**Computed density of states near the Fermi level and work function, films that contain palladium**

For each of 15 films that contain palladium, the file records the density of states near the Fermi level and work function as calculated with PBE using SIESTA. Structures were taken as relaxed with PBEsol prior to the calculations reported here.

```
crystal          crystal structure                     film  DOS within 0.2 eV of the Fermi level (states/eV per atom)  work function (eV)
CoNiPd(110)                   I4mm                    3.7 Å                                                      1.343               4.586
TiPdGe(10-10)                P-62m                    3.8 Å                                                      1.270               4.406
CoPd(11-20)                WC type                    7.9 Å                                                      1.192               4.350
PdPt3Ru(001)                     –  14 Å, Pd at the surface                                                      1.141               4.405
YNbPd(110)                    I4mm                    6.8 Å                                                      0.934               2.651
Fe2PdPt(110)                  Pmmm                    6.5 Å                                                      0.814               4.798
TiPdSi2(010)                Pmn2_1                   11.4 Å                                                      0.578               4.536
SrLaPd4As4(010)               C2/m                    8.6 Å                                                      0.430               3.627
PdPtTe2(11-20)               P-3m1                    6.3 Å                                                      0.429               4.636
PdSbSe(001)                  P2_13                    9.5 Å                                                      0.417               4.667
LiPd2Bi(110)               Heusler                    4.6 Å                                                      0.407               3.492
Pd2SiGe(100)                Pmn2_1                    7.0 Å                                                      0.392               4.408
PdSi(010)                     Pnma                    5.2 Å                                                      0.389               4.484
MgAlPd2(110)                     –   9 Å, Mg at the surface                                                      0.323               3.679
PdTeSe(11-20)                 P3m1                    9.7 Å                                                      0.309               4.550
```

Across the set, work function ranges from 2.651 eV for YNbPd(110) to 4.798 eV for Fe2PdPt(110). Sorting by work function does not bring the values of density of states near the Fermi level into any recognisable order. CoNiPd(110) (4.586 eV) and TiPdSi2(010) (4.536 eV) are almost matched in work function, yet their density of states near the Fermi level differs noticeably, at 1.343 states/eV per atom and 0.578 states/eV per atom respectively.